This table holds calculated density, lattice parameter a and formation energy for 13 crystals of the CsCl type. The method was PET-MAD-S 1.6, and the program was UPET. Unlike the other columns, mean atomic mass is taken from the formula, not calculated.

<table>
<tr><th>crystal</th><th>mean atomic mass (u)</th><th>density (g/cm³)</th><th>a (Å)</th><th>formation energy (eV/atom)</th></tr>
<tr><td>PdBi</td><td>157.7</td><td>12.323</td><td>3.4898</td><td>-0.180</td></tr>
<tr><td>TaRu</td><td>141.0</td><td>14.931</td><td>3.1537</td><td>-0.350</td></tr>
<tr><td>ZrOs</td><td>140.7</td><td>13.338</td><td>3.2723</td><td>-0.625</td></tr>
<tr><td>AlCu</td><td>45.3</td><td>5.810</td><td>2.9577</td><td>-0.185</td></tr>
<tr><td>ZrCu</td><td>77.4</td><td>7.452</td><td>3.2551</td><td>-0.098</td></tr>
<tr><td>PbBi</td><td>208.1</td><td>10.944</td><td>3.9822</td><td>0.106</td></tr>
<tr><td>ZnAg</td><td>86.6</td><td>9.241</td><td>3.1458</td><td>-0.043</td></tr>
<tr><td>CuHg</td><td>132.1</td><td>13.534</td><td>3.1882</td><td>0.189</td></tr>
<tr><td>AlPd</td><td>66.7</td><td>7.797</td><td>3.0514</td><td>-0.897</td></tr>
<tr><td>InRh</td><td>108.9</td><td>10.957</td><td>3.2074</td><td>-0.524</td></tr>
<tr><td>TiRh</td><td>75.4</td><td>8.454</td><td>3.0938</td><td>-0.791</td></tr>
<tr><td>ScGa</td><td>57.3</td><td>5.105</td><td>3.3413</td><td>-0.617</td></tr>
<tr><td>LaAu</td><td>167.9</td><td>10.532</td><td>3.7552</td><td>-0.815</td></tr>
</table>

The formation energy is highest for CuHg and lowest for AlPd. The table shows no clear tendency connecting density with formation energy. For PbBi and InRh the densities are nearly equal, 10.944 g/cm³ and 10.957 g/cm³, while the formation energies differ clearly, 0.106 eV/atom and -0.524 eV/atom.